Listed here are 7 crystals of space group R-3c that contain oxygen with their formation energy, lattice parameter c and mean nearest-neighbour distance, each obtained from an AM05 calculation in SIESTA 5.4.2.

| crystal | formation energy (eV/atom) | c (Å) | mean nearest-neighbour distance (Å) |
|---|---|---|---|
| Sc2O3 | -3.60 | 14.13 | 2.060 |
| YAlO3 | -3.46 | 12.64 | 1.962 |
| LaAlO3 | -3.35 | 13.09 | 2.023 |
| ScAlO3 | -3.34 | 12.46 | 1.915 |
| SrNbO3 | -2.94 | 13.92 | 2.154 |
| CaNbO3 | -2.87 | 13.55 | 2.092 |
| AgSbO3 | -0.76 | 13.63 | 2.099 |

The largest mean nearest-neighbour distance in the table belongs to SrNbO3, at 2.154 Å, and the smallest to ScAlO3, at 1.915 Å. Crystals with a larger mean nearest-neighbour distance mostly have a larger lattice parameter c as well, though not in every case.

For AgSbO3 and Sc2O3, things go the other way: AgSbO3 leads in mean nearest-neighbour distance with 2.099 Å against 2.060 Å, but its lattice parameter c is smaller, at 13.63 Å compared with 14.13 Å. For ScAlO3 1.915 Å, YAlO3 1.962 Å, LaAlO3 2.023 Å, the mean nearest-neighbour distance increases steadily as one element moves down its group.